### Films that contain chlorine compared by electron affinity, ionisation energy and minimum direct gap

This table brings together 10 films that contain chlorine and their electron affinity, ionisation energy and minimum direct gap. The numbers come from HSE06 calculations run in VASP 6.6.1. The crystal structures had been relaxed beforehand with PBEsol.

| crystal | crystal structure | film | electron affinity (eV) | ionisation energy (eV) | minimum direct gap (eV) |
|---|---|---|---|---|---|
| Li2BrCl(11-20) | P3m1 | 12.0 Å | 1.58 | 8.075 | 6.498 |
| Rb2CdCl4(100) | I4/mmm | 13.0 Å | 2.54 | 7.058 | 4.810 |
| LiAgCl2(11-20) | R3m | 6.0 Å | 3.08 | 7.440 | 4.464 |
| InCl(001) | – | 9 Å, In at the surface | 3.11 | 5.386 | 2.466 |
| CuCl(110) | zinc blende | 11.2 Å | 3.51 | 6.628 | 3.139 |
| Zn2NCl(010) | Pna2_1 | 10.9 Å | 3.61 | 7.021 | 3.575 |
| Cd2PCl(11-20) | P3m1 | 6.5 Å | 3.82 | 5.795 | 1.978 |
| Cs2Ga2Br3Cl3(110) | Fmm2 | 11.3 Å | 4.41 | 6.040 | 1.783 |
| Cu2Ag3Cl5(110) | – | 10 Å, Cu at the surface | 4.70 | 6.869 | 2.181 |
| Ge4Cl(0001) | – | 13 Å, H-capped, Cl at the surface | 5.34 | 6.200 | 0.859 |

The minimum direct gap ranges from 0.859 eV for Ge4Cl(0001) up to 6.498 eV for Li2BrCl(11-20). The electron affinity and the minimum direct gap mostly pull in opposite directions here: a larger electron affinity usually comes with a smaller minimum direct gap. Not all crystals follow this pattern. The electron affinity is larger for Zn2NCl(010) (3.61 eV) than for InCl(001) (3.11 eV), whereas the minimum direct gap of Zn2NCl(010) (3.575 eV) is larger than that of InCl(001) (2.466 eV).